**Computed gap between filled and empty levels and maximum atomic spin moment for a set of point defects in crystals that contain chlorine**

Each row of the table is one of 8 point defects in crystals that contain chlorine, with its gap between filled and empty levels and maximum atomic spin moment as obtained from HSE03 calculations in VASP. The crystal structures used here were relaxed beforehand with PBE.

```
crystal    crystal structure                               defect  gap between filled and empty levels (eV)  max. spin moment of an atom (μB)
AgCl               rock salt                              12.5% S                                      0.00                               0.2
ZnGeCl6                    –  Zn vacancy, sheet, cell of 31 atoms                                      0.24                               0.2
AlCl3                      –    Si-doped, sheet, cell of 32 atoms                                      1.04                               0.3
CsMgCl3             P6_3/mmc         Cl vacancy, cell of 29 atoms                                      1.21                               0.0
CsRb3ICl3              Pm-3m           Se-doped, cell of 32 atoms                                      1.27                               0.5
FeH4Cl2O2               C2/m         Cl vacancy, cell of 35 atoms                                      1.49                               3.7
Cs3RbCl4                Cmmm    Cl interstitial, cell of 33 atoms                                      1.73                               0.4
TiZnCl2O2                  –     S-doped, sheet, cell of 24 atoms                                      1.92                               0.6
```

The two ends of the maximum atomic spin moment column are the Cl vacancy in FeH4Cl2O2, whose value of 3.7 μB is the largest, and the Cl vacancy in CsMgCl3, whose value of 0.0 μB is the smallest. The gap between filled and empty levels mostly follows the maximum atomic spin moment, so that a larger maximum atomic spin moment tends to come with a larger gap between filled and empty levels. The Cl vacancy in CsMgCl3 and AgCl with 12.5% S are one counterexample. The maximum atomic spin moment of AgCl with 12.5% S (0.2 μB) is larger than that of the Cl vacancy in CsMgCl3 (0.0 μB), but the gap between filled and empty levels of AgCl with 12.5% S (0.00 eV) is smaller than that of the Cl vacancy in CsMgCl3 (1.21 eV).